The table below lists the density, mean nearest-neighbour distance and formation energy of 11 crystals of space group P2_1/m, calculated with SevenNet-0 in SevenNet. The mean atomic mass listed in the table follows from the composition and requires no calculation.

| crystal | mean atomic mass (u) | density (g/cm³) | mean nearest-neighbour distance (Å) | formation energy (eV/atom) |
|---|---|---|---|---|
| Si2GeP4 | 36 | 2.7 | 2.2570 | 0.04 |
| Mn2Cu2SbAs | 72 | 7.6 | 2.5218 | 0.02 |
| NiCu2Sn | 76 | 9.2 | 2.6019 | -0.08 |
| NiPdGe2 | 78 | 8.6 | 2.4192 | -0.39 |
| Ni2SiGe | 55 | 7.0 | 2.3304 | -0.40 |
| NiPtGe2 | 100 | 10.9 | 2.4162 | -0.42 |
| Pd2SiGe | 78 | 8.3 | 2.4856 | -0.51 |
| Pd4Si3Ge | 73 | 7.9 | 2.4735 | -0.53 |
| Pt2SiGe | 123 | 12.5 | 2.4519 | -0.60 |
| PbSO3 | 57 | 6.1 | 1.7656 | -1.34 |
| In2O3 | 56 | 7.3 | 2.1892 | -1.50 |

In general, a higher density is accompanied by a higher mean atomic mass. Not all crystals follow this pattern. The density is higher for NiCu2Sn (9.2 g/cm³) than for Pd2SiGe (8.3 g/cm³), whereas the mean atomic mass of NiCu2Sn (76 u) is lower than that of Pd2SiGe (78 u).

Density equals the mean atomic mass divided by the volume per atom. For Pd2SiGe, the heavier atoms are outweighed by a volume per atom of 15.755 Å³, compared with 13.761 Å³ for NiCu2Sn, and Pd2SiGe is therefore the less dense crystal. The highest density in the table is that of Pt2SiGe, at 12.5 g/cm³, whereas Si2GeP4, at 2.7 g/cm³, has the lowest.